## Worked example with crystals that contain niobium: density, formation energy and mean nearest-neighbour distance

Below you will find 9 crystals that contain niobium. Their density, formation energy and mean nearest-neighbour distance were calculated with PBEsol, and VASP 6.6.1 was the program used. Strictly speaking, the mean atomic mass is not a result of these calculations but a value that follows from the formula.

| crystal | structure | density (g/cm³) | mean atomic mass (u) | formation energy (eV/atom) | mean nearest-neighbour distance (Å) |
|---|---|---|---|---|---|
| BaSrNbPbO6 | Pmmm | 6.79 | 62.10 | -2.445 | 2.1960 |
| LiNbO2 | P-6m2 | 5.53 | 32.96 | -1.960 | 2.0556 |
| Ti2NbN3 | I4/mmm | 6.55 | 38.44 | -1.703 | 2.0929 |
| NbVN2 | Ama2 | 7.56 | 42.97 | -1.292 | 2.0985 |
| Nb3V3CN5 | Cm | 7.47 | 42.80 | -1.143 | 2.0870 |
| Nb3CN2 | C2/m | 8.26 | 53.12 | -1.044 | 2.1842 |
| Nb4C3 | R-3m | 7.91 | 58.24 | -0.631 | 2.1802 |
| Nb4P3C | Pmmm | 6.70 | 59.57 | -0.593 | 2.3628 |
| NbAg3Se4 | P-43m | 5.41 | 91.55 | -0.386 | 2.5183 |

One trend stands out: when the mean nearest-neighbour distance is larger, the mean atomic mass is in most cases higher too. Not every pair follows it. Compare Ti2NbN3 and Nb3V3CN5: the mean nearest-neighbour distance of Ti2NbN3 is 2.0929 Å, that of Nb3V3CN5 is 2.0870 Å, but for the mean atomic mass we find 38.44 u for Ti2NbN3 and 42.80 u for Nb3V3CN5, so the mean atomic mass of Ti2NbN3 is lower. The largest mean nearest-neighbour distance belongs to NbAg3Se4, at 2.5183 Å. At the other end sits LiNbO2, whose mean nearest-neighbour distance of 2.0556 Å is the smallest in the table.